For 13 crystals that contain indium, the table gives the mean nearest-neighbour distance, formation energy and density as calculated with PBEsol in GPAW.

| crystal | mean nearest-neighbour distance (Å) | formation energy (eV/atom) | density (g/cm³) |
|---|---|---|---|
| Li3In (I4/mmm) | 2.9295 | -0.25 | 3.12 |
| In2BrCl (Amm2) | 2.8922 | -0.76 | 4.99 |
| Al2In2Se5S (C2) | 2.5379 | -0.66 | 5.31 |
| AlGaIn2Se4 (Pm) | 2.5116 | -0.50 | 5.62 |
| InSe (Pnnm) | 2.6406 | -0.47 | 6.35 |
| YScInN3 (P3m1) | 2.3024 | -1.23 | 6.39 |
| AlGa2In3Te6 (Cm) | 2.9200 | -0.26 | 6.60 |
| In4S (P-42_1c) | 2.8734 | -0.07 | 6.69 |
| GaIn2Te3 (C2/m) | 2.9861 | -0.26 | 6.88 |
| In3Bi (Fm-3m) | 3.2849 | 0.02 | 8.42 |
| In3Pd2 (P-3m1) | 2.7359 | -0.51 | 9.47 |
| Zr2InCoAu (Cmmm) | 2.6594 | -0.56 | 10.09 |
| InAuPd2 (P-3m1) | 2.7392 | -0.21 | 12.97 |

The data show a broad trend in which the mean nearest-neighbour distance is larger where the formation energy is higher. Compared with In2BrCl, InSe has a higher formation energy (-0.47 eV/atom against -0.76 eV/atom) but a smaller mean nearest-neighbour distance (2.6406 Å against 2.8922 Å), contrary to the trend.